**Single layers that contain sulfur compared by electron affinity, in-plane Young's modulus and ionisation energy**

Each row of the table belongs to one of 7 single layers that contain sulfur and gives electron affinity, in-plane Young's modulus and ionisation energy, calculated with PBE in GPAW 26.7.0.

\begin{tabular}{lrrr}
\hline
crystal & electron affinity (eV) & in-plane Young's modulus (N/m) & ionisation energy (eV) \\
\hline
SnSeS & 5.329 & 60.39 & 6.204 \\
GaInSeS & 4.473 & 56.76 & 5.811 \\
GaInS2 & 4.458 & 62.41 & 6.337 \\
Ga6Te2Se3S & 4.016 & 62.56 & 5.641 \\
Ga6Te2SeS3 & 4.003 & 63.98 & 5.702 \\
WTeS & 3.490 & 111.14 & 4.916 \\
Pb2SeS & 3.093 & 33.07 & 4.483 \\
\hline
\end{tabular}

As a rule, a larger electron affinity goes with a higher ionisation energy in this table. SnSeS runs against this: its electron affinity is larger than that of GaInS2 (5.329 eV against 4.458 eV), yet its ionisation energy, 6.204 eV, is lower than the 6.337 eV of GaInS2. With 6.337 eV, GaInS2 has the highest ionisation energy in the table, while Pb2SeS has the lowest, 4.483 eV.